**Table: surface energy and band gap for films that contain zinc**

Below are the surface energy and band gap of 11 films that contain zinc. None of these numbers comes from experiment. They were all calculated in the unnamed plane-wave code at the PBEsol level.

| crystal | crystal structure | film | surface energy (J/m²) | band gap (eV) |
|---|---|---|---|---|
| ZnTe(110) | zinc blende | 19.3 Å | 0.3 | 1.52 |
| Zn4SeS3(11-20) | P3m1 | 9.6 Å | 0.4 | 2.34 |
| MgZn4S5(100) | Imm2 | 3.8 Å | 0.4 | 2.96 |
| Zn2SeS(010) | Cm | 5.8 Å | 0.5 | 2.10 |
| NaScZn4N4(100) | P2/m | 11.5 Å | 0.8 | 0.80 |
| MgZn4O5(110) | I4/mmm | 6.4 Å | 0.8 | 1.09 |
| Ba2ZnAsN(010) | P2_1/m | 6.2 Å | 0.9 | 0.25 |
| Mg2ZnSi2(001) | P2/c | 6.7 Å | 0.9 | 0.00 |
| ZnO(110) | P4_2/mnm | 17.6 Å | 1.0 | 0.88 |
| Zn5Au(10-10) | P-62m | 8.2 Å | 1.1 | 0.00 |
| Zn3Ru(100) | I4/mmm | 3.7 Å | 1.7 | 0.00 |

In this set, Zn3Ru(100) has the highest surface energy: 1.7 J/m². ZnTe(110) lies at the other end, with 0.3 J/m². Now compare surface energy and band gap. Crystals with a higher surface energy mostly have a smaller band gap. This is a tendency, not a strict rule. The trend does not hold for every pair. Compare Zn4SeS3(11-20) with ZnTe(110). The surface energy of Zn4SeS3(11-20) is 0.4 J/m², that of ZnTe(110) is 0.3 J/m². But the band gap of Zn4SeS3(11-20) is larger, at 2.34 eV against 1.52 eV. The mean surface energy is 0.4 J/m² for the 3 crystals that contain sulfur. It is 0.9 J/m² for the others in the table.